We calculated the lattice parameter a, formation energy and density of 13 crystals with the cubic Laves structure. The method was PET-OMat-S, and the program was UPET 0.3.1. The results are in the table. The mean atomic mass was not a result of the calculations. It followed from the formula.

```
crystal  a (Å)  formation energy (eV/atom)  mean atomic mass (u)  density (g/cm³)
YIr2      7.58                       −0.82                157.78           14.441
TiCo2     6.65                       −0.31                 55.24            7.498
ZrMn2     7.03                       −0.24                 67.03            7.703
SrAl2     8.28                       −0.27                 47.19            3.309
Li2Bi     7.99                       −0.20                 74.29            5.801
ZrZn2     7.41                       −0.30                 73.99            7.247
KP2       7.86                        0.05                 33.68            2.763
SrPd2     7.94                       −0.64                100.15            7.986
TiZn2     7.14                       −0.20                 59.54            6.515
Cu2Sn     7.27                        0.05                 81.93            8.510
HfZn2     7.35                       −0.22                103.08           10.360
YPt2      7.69                       −1.11                159.69           14.010
Au2Pb     8.11                       −0.09                200.38           14.966
```

A higher density generally went with a higher mean atomic mass. This was a tendency, not a strict rule. The tendency failed for TiCo2 and Li2Bi. TiCo2 had a higher density (7.498 g/cm³ against 5.801 g/cm³). But its mean atomic mass of 55.24 u was lower than the 74.29 u of Li2Bi. Li2Bi was less dense than TiCo2. This held even though its atoms were heavier. They occupied more space: 21.3 Å³ per atom compared with 12.2 Å³. With density equal to mean atomic mass over volume per atom, that was enough.